Below you'll find the densities of states near the Fermi level of 11 crystals with the rock-salt structure. Everything was calculated in Elk at the WC+SOC level. Before any of this, the crystal structures were relaxed using PBEsol. The mean atomic mass is fixed by the formula alone and isn't an output of the calculations.

| crystal | DOS within 0.2 eV of the Fermi level (states/eV per atom) | mean atomic mass (u) |
|---|---|---|
| InTe | 0.47 | 121.2 |
| LaTe | 0.69 | 133.3 |
| HfC | 0.14 | 95.3 |
| TaC | 0.32 | 96.5 |
| LuN | 0.05 | 94.5 |
| BiTe | 0.56 | 168.3 |
| AlTe | 0.44 | 77.3 |
| RhTe | 0.74 | 115.3 |
| ScN | 0.03 | 29.5 |
| ZnTe | 0.52 | 96.5 |
| TiC | 0.15 | 29.9 |

The range of density of states near the Fermi level runs from 0.03 states/eV per atom for ScN up to 0.74 states/eV per atom for RhTe. Roughly speaking, crystals with a higher density of states near the Fermi level tend to have a higher mean atomic mass too. One exception is AlTe against HfC: AlTe has the higher density of states near the Fermi level (0.44 states/eV per atom versus 0.14 states/eV per atom), but its mean atomic mass is lower, 77.3 u versus 95.3 u. The 6 crystals that contain tellurium have a mean density of states near the Fermi level of 0.57 states/eV per atom, the rest 0.14 states/eV per atom.